**Formation energy, maximum atomic spin moment and volume per atom for crystals of space group Pmmn, as calculated**

For 9 crystals of space group Pmmn, the table gives the formation energy, maximum atomic spin moment and volume per atom. These are calculated values, obtained with PBE in VASP. Note the difference in origin: the mean atomic mass follows from the formula, while the other values were calculated.

```
crystal	mean atomic mass (u)	formation energy (eV/atom)	max. spin moment of an atom (μB)	volume per atom (Å³)
SrCo8P5	51.00	-0.668	0.00	12.35
CrNi3	57.02	-0.001	0.89	10.96
FeNi3	57.98	-0.070	2.81	11.09
K3CoGe4	58.34	-0.065	0.60	29.82
V3Mn2Ga6	61.91	-0.133	2.45	14.45
La2CoPtSi2	98.00	-0.829	0.02	20.73
LaIn6Co2Ni	100.44	-0.203	1.08	20.65
SrTl3Ni3	125.26	0.044	0.00	20.85
Ba6MnBi5	160.32	-0.708	3.85	42.42
```

Of all the crystals in the table, Ba6MnBi5 has the largest volume per atom, 42.42 Å³, and CrNi3 the smallest, 10.96 Å³. There is a tendency for the volume per atom and the mean atomic mass to rise together: crystals with a larger volume per atom usually have a higher mean atomic mass. One exception: K3CoGe4 has a larger volume per atom than LaIn6Co2Ni (29.82 Å³ against 20.65 Å³), while its mean atomic mass is lower (58.34 u against 100.44 u).